Calculated transverse speed of sound, band gap and bulk modulus for crystals of space group C2

Calculations with PBE in VASP give the transverse speed of sound, band gap and bulk modulus shown here. The set holds 20 crystals of space group C2. Keep in mind that PBE band gaps usually come out smaller than measured band gaps.

```
crystal        transverse speed of sound (km/s)  band gap (eV)  bulk modulus (GPa)
In2SeS2                                     2.0           0.00               66.72
Ta2Nb3N5                                    4.6           0.00              323.34
HfSnTe2Se2                                  1.0           0.44                8.00
ZnHg2Te3                                    1.2           0.62               16.35
LiScBi2O7                                   2.4           0.78               78.57
Al2B3As5                                    4.0           0.99               97.08
ZnHg2Se3                                    1.1           0.99               14.99
Cd4P6ICl                                    2.3           1.09               42.61
Na2BiSbO4                                   1.9           1.20               36.43
Mg2Se3C2O3                                  1.6           2.13               30.48
Si2TeS3                                     2.3           2.18               21.48
Mg2C2S3O3                                   2.1           2.48               35.07
Ge2SnO6                                     2.0           2.51               29.34
ScInGe2O7                                   3.2           2.75              134.25
Si2SeS3                                     2.6           2.87               23.23
Si3SnO8                                     2.9           3.45               11.40
Ti2GeO6                                     2.3           3.70               10.20
Na2AlInSi4O12                               4.1           4.21              105.45
Zr2GeO6                                     1.9           4.48                7.09
Si2CO6                                      4.8           6.10               81.29
```

Ta2Nb3N5 has the highest bulk modulus in the table, at 323.34 GPa. Zr2GeO6 has the lowest bulk modulus, at 7.09 GPa. Crystals with a higher bulk modulus mostly have a higher transverse speed of sound as well. The trend is not strict. Na2BiSbO4 goes against this. Its bulk modulus is higher than that of Si3SnO8, 36.43 GPa against 11.40 GPa. Yet its transverse speed of sound is lower: 1.9 km/s against 2.9 km/s.